For 7 films with (0001) faces, the surface energy and minimum direct gap were calculated with PBE+D3(BJ) in CP2K 2026.2 and are given in the table.

| crystal | crystal structure | film | surface energy (J/m²) | minimum direct gap (eV) |
|---|---|---|---|---|
| Si3N4(0001) | P6_3/m | 4.4 Å | 3.20 | 1.5 |
| SiO2(0001) | P3_221 | 9.1 Å | 2.41 | 4.0 |
| Ge3N4(0001) | P6_3/m | 4.7 Å | 2.25 | 0.3 |
| GeO2(0001) | P3_221 | 5.7 Å | 1.73 | 2.0 |
| AlGaO3(0001) | R-3 | 8.8 Å | 1.35 | 3.5 |
| In2O3(0001) | R-3c | 7.3 Å | 1.28 | 1.5 |
| SnO2(0001) | P3_121 | 10.4 Å | 0.96 | 1.6 |

SiO2(0001) has the largest minimum direct gap in the set, 4.0 eV, while Ge3N4(0001) has the smallest minimum direct gap, 0.3 eV. No clear trend links the surface energy to the minimum direct gap here.